Computed with PBE (Quantum ESPRESSO): maximum shift of a host atom, outward shift of the neighbours and defect formation energy for 11 point defects in crystals that contain oxygen.

<table>
<tr><th>crystal</th><th>crystal structure</th><th>defect</th><th>max. shift of a host atom (Å)</th><th>mean outward shift of neighbours (Å)</th><th>defect formation energy (eV)</th></tr>
<tr><td>WMoO6</td><td>P4cc</td><td>O vacancy (next to 1 W), cell of 31 atoms</td><td>0.651</td><td>0.65</td><td>2.6</td></tr>
<tr><td>Ba2YCu3O7</td><td>Pmmm</td><td>Cu vacancy (site 1 of 2), cell of 25 atoms</td><td>0.271</td><td>0.11</td><td>1.6</td></tr>
<tr><td>Li2O</td><td>antifluorite</td><td>Li vacancy, cell of 47 atoms</td><td>0.197</td><td>0.13</td><td>3.4</td></tr>
<tr><td>Rh2O3</td><td>R-3c</td><td>Rh vacancy, cell of 39 atoms</td><td>0.186</td><td>0.09</td><td>−0.7</td></tr>
<tr><td>CaCuO2</td><td>P4/mmm</td><td>Ca-on-Cu antisite, cell of 32 atoms</td><td>0.157</td><td>0.11</td><td>−2.8</td></tr>
<tr><td>GaInO3</td><td>R32</td><td>In-on-Ga antisite, cell of 40 atoms</td><td>0.152</td><td>0.11</td><td>0.7</td></tr>
<tr><td>BaZrO3</td><td>I4/mcm</td><td>Zr vacancy, cell of 29 atoms</td><td>0.147</td><td>0.09</td><td>16.1</td></tr>
<tr><td>GeSn3O8</td><td>Cmmm</td><td>O vacancy (site 3 of 3), cell of 23 atoms</td><td>0.092</td><td>−0.08</td><td>3.8</td></tr>
<tr><td>RbAu3O2</td><td>P-3m1</td><td>Rb vacancy, cell of 35 atoms</td><td>0.092</td><td>0.04</td><td>2.9</td></tr>
<tr><td>ZrHf3O8</td><td>I-42m</td><td>Zr-on-Hf antisite (site 1 of 2), cell of 24 atoms</td><td>0.020</td><td>0.00</td><td>0.3</td></tr>
<tr><td>MgZnO2</td><td>R3m</td><td>Zn-on-Mg antisite, +3% biaxial strain in the (0001) plane, cell of 28 atoms</td><td>0.019</td><td>0.02</td><td>2.4</td></tr>
</table>

- The O vacancy in WMoO6 has the largest maximum shift of a host atom (0.651 Å), the Zn-on-Mg antisite in MgZnO2 the smallest (0.019 Å).
- A larger maximum shift of a host atom usually goes with a larger outward shift of the neighbours.
- The Rh vacancy in Rh2O3 breaks the pattern relative to the In-on-Ga antisite in GaInO3, with a larger maximum shift of a host atom (0.186 Å vs 0.152 Å) but a smaller outward shift of the neighbours (0.09 Å vs 0.11 Å).